Fermi velocity and density of states near the Fermi level for crystals that contain indium

This page gathers Fermi velocity and density of states near the Fermi level for 8 crystals that contain indium. None of these numbers are measured. They come from rev-vdW-DF2 calculations run in VASP 6.6.1. The mean atomic mass does not come out of the calculations but follows from the chemical formula.

| crystal | mean Fermi velocity (×10⁵ m/s) | mean atomic mass (u) | DOS within 0.2 eV of the Fermi level (states/eV per atom) |
|---|---|---|---|
| InCuSi (I4mm) | 10.21 | 69 | 0.414 |
| InRh (CsCl type) | 3.79 | 109 | 0.577 |
| In2BiAs (P4mm) | 5.88 | 128 | 0.298 |
| InNiSi (I4mm) | 7.83 | 67 | 0.534 |
| YIn (CsCl type) | 4.17 | 102 | 0.525 |
| LaIn (CsCl type) | 3.39 | 127 | 0.602 |
| InCu (P4/nmm) | 11.23 | 89 | 0.351 |
| InBN2 (P3m1) | 2.86 | 38 | 0.628 |

On the whole, a higher Fermi velocity goes with a lower density of states near the Fermi level in this table. Expect some exceptions. Compare InCuSi with In2BiAs: InCuSi has a higher Fermi velocity (10.21 ×10⁵ m/s versus 5.88 ×10⁵ m/s), and still its density of states near the Fermi level of 0.414 states/eV per atom is higher than the 0.298 states/eV per atom of In2BiAs. The Fermi velocity ranges from 2.86 ×10⁵ m/s for InBN2 up to 11.23 ×10⁵ m/s for InCu.